The following density of states near the Fermi level and surface energy of 8 films that contain carbon were calculated with VASP 6.6.1 at the PBE level.

```
crystal	crystal structure	film	DOS within 0.2 eV of the Fermi level (states/eV per atom)	surface energy (J/m²)
Ta3CN2(010)	Ama2	4.5 Å	0.9	3.4
NbW3C4(100)	Imm2	5.9 Å	0.6	3.3
ZrHf2C3(10-10)	P-3m1	8.6 Å	0.6	3.9
Hf2CO(10-10)	R-3m	4.7 Å	0.5	2.3
ZrTa2C3(010)	Pmmn	9.1 Å	0.2	1.4
Nb4V2C3(110)	C2/m	9.0 Å	0.7	3.0
HfTi2CN2(110)	I4/mmm	6.6 Å	0.3	1.2
Si2GeSnC2(100)	I-4m2	7.0 Å	0.3	1.2
```

In general, the surface energy is higher where the density of states near the Fermi level is higher. The tendency does not hold for Nb4V2C3(110) and ZrHf2C3(10-10). With a higher density of states near the Fermi level (0.7 states/eV per atom against 0.6 states/eV per atom), Nb4V2C3(110) still has a lower surface energy (3.0 J/m² against 3.9 J/m²).